Calculated formation energy, density and mean nearest-neighbour distance of crystals of space group C2/m

Calculations with PBEsol in VASP provided the formation energy, density and mean nearest-neighbour distance of 8 crystals of space group C2/m, which are summarized in the table below. Unlike the other columns, the mean atomic mass is taken from the formula and not from the calculations.

```
crystal    formation energy (eV/atom)  density (g/cm³)  mean nearest-neighbour distance (Å)  mean atomic mass (u)
TaW                             -0.08            18.29                               2.7526                 182.4
Ge4Sn                            0.03             5.44                               2.4876                  81.8
Fe4Ni                            0.04             8.55                               2.4093                  56.4
Hf6CN5                          -1.85            13.91                               2.2386                  96.1
ZrHf2TiN4                       -1.95            10.40                               2.1957                  69.0
Nb2VN3                          -1.19             7.89                               2.1059                  46.5
YScAlN3                         -1.56             4.85                               2.1051                  33.8
NbVO5                           -2.51             4.14                               1.7831                  32.0
```

When the crystals are compared pairwise, the one with the larger mean nearest-neighbour distance mostly has the higher mean atomic mass too. An exception is found in Ge4Sn and Hf6CN5. The mean nearest-neighbour distance is 2.4876 Å for Ge4Sn and 2.2386 Å for Hf6CN5, so Ge4Sn has the larger mean nearest-neighbour distance, while its mean atomic mass, 81.8 u, is lower than that of Hf6CN5, 96.1 u. The largest mean nearest-neighbour distance in the table belongs to TaW, at 2.7526 Å, and the smallest to NbVO5, at 1.7831 Å.